## Table of densities of states near the Fermi level, crystals that contain indium

Calculated values of densities of states near the Fermi level for 18 crystals that contain indium follow. Method: PBE. Program: GPAW 26.7.0. The structures used here were first relaxed with PBEsol. The mean atomic mass requires no calculation beyond the formula.

```
crystal            DOS within 0.2 eV of the Fermi level (states/eV per atom)  mean atomic mass (u)
In2BP3 (P3m1)                                                           0.03                    56
AlIn2Sb2As (P3m1)                                                       0.04                    96
InCu3O2 (R-3m)                                                          0.07                    56
Ga2InSb2As (P3m1)                                                       0.07                    95
In3AsN2 (Imm2)                                                          0.10                    75
Ga2InSbN2 (Imm2)                                                        0.17                    67
GaInSbN (Pm)                                                            0.21                    80
InAgAu2 (F-43m)                                                         0.27                   154
Zr3InN4 (Pm-3m)                                                         0.30                    56
In4AuPt (R-3m)                                                          0.34                   142
In4SiPb (R3m)                                                           0.41                   116
In2Ni3Pd (I4mm)                                                         0.52                    85
AlIn2Sb3 (P-3m1)                                                        0.57                   104
In2SbAs (P4/mmm)                                                        0.58                   107
ScTiInC (P-6m2)                                                         0.61                    55
In2Ni3Ag (I4mm)                                                         0.64                    86
In2Ni3Au (I4mm)                                                         0.66                   100
Sc2In (P6_3/mmc)                                                        1.35                    68
```

No trend links the mean atomic mass to the density of states near the Fermi level among the listed crystals. For Ga2InSbN2 and Sc2In the mean atomic mass agrees closely (67 u, 68 u), while the density of states near the Fermi level differs clearly (0.17 states/eV per atom, 1.35 states/eV per atom).